**Computed values of lattice parameter a and density for crystals of space group F-43m that contain sulfur**

This table gives calculated values of the lattice parameter a and density for 6 crystals of space group F-43m that contain sulfur, with every calculation done in UPET 0.3.1 at the PET-OMat-S level.

```json
[
  {"crystal": "Co4NiPdS8", "a (Å)": 9.461, "density (g/cm³)": 5.15},
  {"crystal": "Cr4AlCuS8", "a (Å)": 9.953, "density (g/cm³)": 3.74},
  {"crystal": "ZnCr4CdS8", "a (Å)": 10.181, "density (g/cm³)": 4.04},
  {"crystal": "LiLu4AlS8", "a (Å)": 10.850, "density (g/cm³)": 5.15},
  {"crystal": "LiLu4GaS8", "a (Å)": 10.886, "density (g/cm³)": 5.32},
  {"crystal": "LiLu4InS8", "a (Å)": 11.036, "density (g/cm³)": 5.33}
]
```

- Crystals with a higher density tend to have a larger lattice parameter a as well, although this is a general tendency and not a strict rule.
- One exception can be seen when comparing Co4NiPdS8 with ZnCr4CdS8. Although Co4NiPdS8 has the higher density (5.15 g/cm³ against 4.04 g/cm³), its lattice parameter a of 9.461 Å is smaller than that of ZnCr4CdS8, which is 10.181 Å.
- Taking only the 3 crystals that contain lutetium, the mean lattice parameter a is 10.924 Å, while for the remaining crystals it is 9.865 Å.